The table below holds 12 films with (010) faces. Its columns give the electron affinity and ionisation energy. The values come from calculations with PBE in SIESTA.

```
crystal            crystal structure    film  electron affinity (eV)  ionisation energy (eV)
YTaO4(010)                      P2/c  16.6 Å                     3.4                   7.412
ZnCd2Se2S(010)                    Cm   8.4 Å                     4.1                   5.892
Cs6InAs3(010)                 P2_1/m   6.5 Å                     0.5                   1.127
CaMgC4(010)                       Cm   5.5 Å                     3.2                   5.658
Si2GeN4(010)                  P2_1/m   6.0 Å                     4.5                   5.995
Ge2BiSbTe5(010)                   Cm  12.3 Å                     3.9                   4.591
BaLaBi(010)                     Imm2   5.2 Å                     0.8                   0.816
AlGaIn3Sb3N2(010)                 Cm   8.0 Å                     4.1                   4.503
LuSc2N3(010)                    Immm   6.9 Å                     3.0                   3.118
GeSnO4(010)                   P2_1/c   7.5 Å                     6.4                   7.344
TaNbO5(010)                   P2_1/m   7.7 Å                     4.0                   6.374
TiO2(010)                       Pbca  13.9 Å                     5.3                   7.517
```

The range of the electron affinity runs from 0.5 eV for Cs6InAs3(010) to 6.4 eV for GeSnO4(010). Crystals with a higher ionisation energy mostly have a larger electron affinity as well. This is a tendency, not a strict rule.

YTaO4(010) and ZnCd2Se2S(010) do not fit the tendency. YTaO4(010) has a higher ionisation energy (7.412 eV, against 5.892 eV for ZnCd2Se2S(010)). Its electron affinity is smaller all the same (3.4 eV, against 4.1 eV). CaMgC4(010) and AlGaIn3Sb3N2(010) give another counterexample. Here CaMgC4(010) has a higher ionisation energy than AlGaIn3Sb3N2(010), at 5.658 eV versus 4.503 eV. But the electron affinity of CaMgC4(010) is smaller, at 3.2 eV versus 4.1 eV. Compare YTaO4(010) with GeSnO4(010). The ionisation energy is almost equal, 7.412 eV against 7.344 eV. The electron affinity, however, is 3.4 eV against 6.4 eV. Consider the 3 crystals that contain germanium. Their electron affinity averages 4.9 eV. For all other crystals, the average is 3.2 eV.